**Work function and density of states near the Fermi level for a set of films that contain ruthenium**

The table lists the work function and density of states near the Fermi level of 17 films that contain ruthenium, calculated with PBEsol in VASP 6.6.1. Crystal structures were relaxed beforehand with PBE.

<table>
<tr><th>crystal</th><th>crystal structure</th><th>film</th><th>work function (eV)</th><th>DOS within 0.2 eV of the Fermi level (states/eV per atom)</th></tr>
<tr><td>Pt4Ru(110)</td><td>I4/mmm</td><td>3.9 Å</td><td>5.74</td><td>1.53</td></tr>
<tr><td>CoNiRu(11-20)</td><td>P3m1</td><td>6.5 Å</td><td>4.60</td><td>1.54</td></tr>
<tr><td>RuSi(110)</td><td>CsCl type</td><td>8.3 Å</td><td>4.99</td><td>0.44</td></tr>
<tr><td>NiPd2RuGe2(001)</td><td>P-4m2</td><td>6.5 Å</td><td>4.76</td><td>1.20</td></tr>
<tr><td>RhRu3(001)</td><td>Cmcm</td><td>8.6 Å</td><td>5.20</td><td>1.21</td></tr>
<tr><td>TiAlAgRu(110)</td><td>F-43m</td><td>8.9 Å</td><td>4.53</td><td>0.85</td></tr>
<tr><td>NbAlRu2(110)</td><td>Heusler</td><td>6.6 Å</td><td>4.62</td><td>0.81</td></tr>
<tr><td>Al2CuRu(110)</td><td>P4/mmm</td><td>8.7 Å</td><td>4.78</td><td>0.44</td></tr>
<tr><td>NiIrRu2Ge2(001)</td><td>P-4m2</td><td>18.7 Å</td><td>4.67</td><td>1.44</td></tr>
<tr><td>Ta2RuRe(110)</td><td>Heusler</td><td>4.5 Å</td><td>4.49</td><td>0.73</td></tr>
<tr><td>RhRu(001)</td><td>C2/m</td><td>18.5 Å</td><td>4.71</td><td>1.33</td></tr>
<tr><td>TiTaRu2(110)</td><td>P4/mmm</td><td>4.4 Å</td><td>4.39</td><td>0.79</td></tr>
<tr><td>TiRu(110)</td><td>CsCl type</td><td>13.1 Å</td><td>4.55</td><td>0.64</td></tr>
<tr><td>AlRu(110)</td><td>CsCl type</td><td>8.5 Å</td><td>4.77</td><td>0.87</td></tr>
<tr><td>LiGa2Ru(110)</td><td>Heusler</td><td>10.7 Å</td><td>4.27</td><td>0.47</td></tr>
<tr><td>ScTiRu2(110)</td><td>–</td><td>9 Å, Ti at the surface</td><td>4.48</td><td>0.88</td></tr>
<tr><td>TiAlRu2(110)</td><td>–</td><td>9 Å, Al at the surface</td><td>4.68</td><td>0.60</td></tr>
</table>

No correlation between work function and density of states near the Fermi level can be identified from these values. For RhRu(001) and TiAlRu2(110), work function agrees closely (4.71 eV against 4.68 eV), but density of states near the Fermi level does not (1.33 states/eV per atom against 0.60 states/eV per atom). The work function ranges from 4.27 eV for LiGa2Ru(110) to 5.74 eV for Pt4Ru(110).